**Computed minimum direct gaps for crystals of space group P-4m2**

We calculated the minimum direct gaps of 6 crystals of space group P-4m2. The calculations used PW91 and were run in Elk 10.4.9. The crystal structures were relaxed beforehand with another method, PBEsol. The mean atomic mass column is not computed. It is fixed by the chemical formula.

```
crystal  mean atomic mass (u)  minimum direct gap (eV)
ZrHfSe4                 97.60                    0.334
Al2SbAs                 62.66                    0.714
ZrHfO4                  55.62                    4.383
B2SbAs                  54.58                    0.908
Si3Sn                   50.74                    0.502
Si3Ge                   39.22                    0.649
```

Of all crystals in the table, ZrHfO4 has the largest minimum direct gap and ZrHfSe4 the smallest. In this table, the minimum direct gap and the mean atomic mass show no clear relation.